Maximum shift of a host atom, defect formation energy and maximum gap near the Fermi level for a set of point defects in crystals that contain indium

Below are calculated values of the maximum shift of a host atom, defect formation energy and maximum gap near the Fermi level for 8 point defects in crystals that contain indium. The method is r2SCAN, and the program is the unnamed code.

| crystal | crystal structure | defect | max. shift of a host atom (Å) | defect formation energy (eV) | max. gap near the Fermi level (eV) |
|---|---|---|---|---|---|
| ScInN2 | Cm | N vacancy (site 3 of 6), cell of 35 atoms | 0.2 | 2.68 | 1.4 |
| GaInO3 | C2/m | Li interstitial, cell of 31 atoms | 0.3 | −0.41 | 2.3 |
| InGaZnO4 | R3m | F interstitial, cell of 29 atoms | 0.2 | 0.35 | 2.0 |
| MgIn2S4 | spinel | O interstitial, cell of 29 atoms | 0.5 | −0.44 | 1.6 |
| Ga2InP3 | I-4m2 | O interstitial, cell of 31 atoms | 0.5 | −1.38 | 1.5 |
| Al2In2BiP3 | Pm | Bi-on-In antisite (next to 1 Bi and 3 P), cell of 32 atoms | 0.3 | 1.93 | 0.5 |
| Al4In3As7 | R3m | H interstitial, cell of 43 atoms | 0.6 | 1.69 | 1.2 |
| In2O3 | R3m | O vacancy (site 3 of 3), cell of 34 atoms | 0.3 | 3.91 | 0.7 |

The defect formation energy and the maximum gap near the Fermi level tend to move in opposite directions. Where the defect formation energy is higher, the maximum gap near the Fermi level is mostly smaller. Compare the Li interstitial in GaInO3 with the O interstitial in Ga2InP3. The defect formation energy is higher for the Li interstitial in GaInO3 (−0.41 eV) than for the O interstitial in Ga2InP3 (−1.38 eV). Still, the maximum gap near the Fermi level of the Li interstitial in GaInO3 is larger, at 2.3 eV against 1.5 eV. At the top of the range in maximum gap near the Fermi level stands the Li interstitial in GaInO3, with 2.3 eV. At the bottom stands the Bi-on-In antisite in Al2In2BiP3, with 0.5 eV.

The pure elements serve as the source and sink of atoms. The defects themselves are neutral.